For 6 crystals of space group P-3m1, we collect here the density and static permittivity as obtained from PBEsol calculations carried out in VASP 6.6.1.

| crystal | density (g/cm³) | static relative permittivity |
|---|---|---|
| Zr2CN4 | 4.81 | 19 |
| SrCa2S3 | 3.07 | 12 |
| BaLi2S2 | 3.26 | 11 |
| La2O3 | 6.79 | 26 |
| Al2GaF9 | 3.31 | 5 |
| Sr2CaO3 | 4.62 | 18 |

Crystals with a higher density tend to have a higher static permittivity as well. Not every pair follows this pattern. Although Al2GaF9 has a higher density than SrCa2S3, 3.31 g/cm³ versus 3.07 g/cm³, its static permittivity of 5 is lower than that of SrCa2S3, which is 12. At one end of the range stands La2O3, with a density of 6.79 g/cm³, and at the other SrCa2S3, with 3.07 g/cm³.